The Young's modulus and bulk modulus shown for the following 14 crystals that contain platinum were obtained by calculation, with PET-OMat-S as the method and UPET 0.3.1 as the code.

```
crystal                Young's modulus (GPa)  bulk modulus (GPa)
CrPt3Si4 (R3)                            128                 187
Pt3IrSi4 (Pm)                            206                 187
FeCuPt2F12 (P-1)                          46                  28
MnNi6Pt (Pmm2)                           191                 178
Ta8Ni3Pt (I4_122)                        211                 212
GdFePt (Imma)                            144                 127
Fe3NiPt2 (C2/m)                          196                 178
PtSn3Se2S6 (R-3m)                         60                  39
CoPtSi2 (Pm)                             217                 183
Ag2Au3Pt5 (P1)                           101                 168
GaInPt (half-Heusler)                     59                  85
Mg2TiMnPt2O8 (C2/m)                      105                 116
Pd5Pt3Se8 (P1)                            73                 104
AlPt (CsCl type)                          89                 182
```

On the whole, the Young's modulus and the bulk modulus rise together: a higher Young's modulus mostly goes with a higher bulk modulus. Compare GdFePt with AlPt: the Young's modulus is 144 GPa for GdFePt and 89 GPa for AlPt, so GdFePt has the higher Young's modulus. Its bulk modulus, however, is lower, 127 GPa against 182 GPa. Of the crystals listed, 3 contain nickel. Their mean bulk modulus is 189 GPa, compared with 128 GPa for the others.